Calculations with LDA in GPAW gave the formation energy and mean nearest-neighbour distance shown here for 7 crystals of space group I-4.

```
crystal      formation energy (eV/atom)  mean nearest-neighbour distance (Å)
AgAuHgSiTe4                      -0.049                                2.607
MgBeSi2As4                       -0.214                                2.323
AlCdCuHgSe4                      -0.501                                2.430
YInAg2S4                         -0.860                                2.469
NaSrLiGeS4                       -1.324                                2.398
YTaGe2O8                         -2.785                                1.837
YTaSi2O8                         -3.305                                1.734
```

The largest mean nearest-neighbour distance in the table belongs to AgAuHgSiTe4 (2.607 Å), the smallest mean nearest-neighbour distance to YTaSi2O8 (1.734 Å). A higher formation energy mostly goes with a larger mean nearest-neighbour distance in this set. Against the trend, MgBeSi2As4, although its formation energy (-0.214 eV/atom) is higher than that of YInAg2S4 (-0.860 eV/atom), has a mean nearest-neighbour distance of 2.323 Å, which is smaller than the 2.469 Å of YInAg2S4.